For 10 crystals that contain selenium, density, effective electron mass and band gap were calculated with HSE06+D3 in VASP 6.6.1. The table sums up what came out.

```
crystal         structure  density (g/cm³)  electron mass (mₑ)  band gap (eV)
As2Se3               C2/m             5.32                0.16            1.0
Sb6Te3Se4S2           P-1             5.75                0.16            1.2
Bi3Sb3Te3Se4S2         P1             6.61                0.15            1.2
Bi4Sb2Te3Se4S2        P-1             6.84                0.16            1.3
InBiSe3               R3m             6.81                0.18            1.3
InSbSe                 Pm             5.13                0.34            1.4
In4Sb4SeS3             Cm             4.84                0.36            1.5
GaSe                P-6m2             4.93                0.15            1.9
H4SeCN2          P2_12_12             2.13                1.21            4.0
H4SeCN2              Pnma             2.10                1.37            4.2
```

In most cases a higher density goes along with a smaller band gap. Bi4Sb2Te3Se4S2 and As2Se3 are a case where it does not hold. Bi4Sb2Te3Se4S2 has 6.84 g/cm³ for density and As2Se3 has 5.32 g/cm³, yet the band gap of Bi4Sb2Te3Se4S2 is larger, at 1.3 eV against 1.0 eV. A further case is InBiSe3. With 6.81 g/cm³, it has the higher density compared with 5.75 g/cm³ for Sb6Te3Se4S2, yet its band gap of 1.3 eV is larger than the 1.2 eV found for Sb6Te3Se4S2. If we split the table, the 5 crystals that contain antimony come to 1.3 eV on average for band gap, and the remaining ones to 2.5 eV. Of all the crystals listed, H4SeCN2 (Pnma) has the largest band gap (4.2 eV) and As2Se3 the smallest (1.0 eV).